**Data for arsenic-doped crystals that contain oxygen: maximum atomic spin moment and gap between filled and empty levels**

I used VASP with PBEsol to calculate the maximum atomic spin moment and gap between filled and empty levels of 7 arsenic-doped crystals that contain oxygen. The table collects the results.

<table>
<tr><th>crystal</th><th>crystal structure</th><th>defect</th><th>max. spin moment of an atom (μB)</th><th>gap between filled and empty levels (eV)</th></tr>
<tr><td>SrO</td><td>rock salt</td><td>As-doped, cell of 32 atoms</td><td>0.3</td><td>0.00</td></tr>
<tr><td>LiInO2</td><td>R-3m</td><td>As-doped, cell of 28 atoms</td><td>0.3</td><td>0.00</td></tr>
<tr><td>MgO</td><td>rock salt</td><td>As-doped, cell of 32 atoms</td><td>0.3</td><td>0.00</td></tr>
<tr><td>Y2O3</td><td>Ia-3</td><td>As-doped, cell of 40 atoms</td><td>0.2</td><td>0.52</td></tr>
<tr><td>MgTiO3</td><td>–</td><td>As-doped, sheet, cell of 30 atoms</td><td>0.4</td><td>0.84</td></tr>
<tr><td>SiO2</td><td>C2</td><td>As-doped, cell of 24 atoms</td><td>0.4</td><td>1.02</td></tr>
<tr><td>Si3GeO8</td><td>P-4</td><td>As-doped, cell of 24 atoms</td><td>0.4</td><td>1.07</td></tr>
</table>

As a rule, the gap between filled and empty levels and the maximum atomic spin moment rise together in this table, though not in every case. I note As-doped Y2O3 and As-doped SrO as one departure from the rule. The gap between filled and empty levels of As-doped Y2O3 (0.52 eV) is larger than that of As-doped SrO (0.00 eV), and still its maximum atomic spin moment, 0.2 μB, is smaller than 0.3 μB.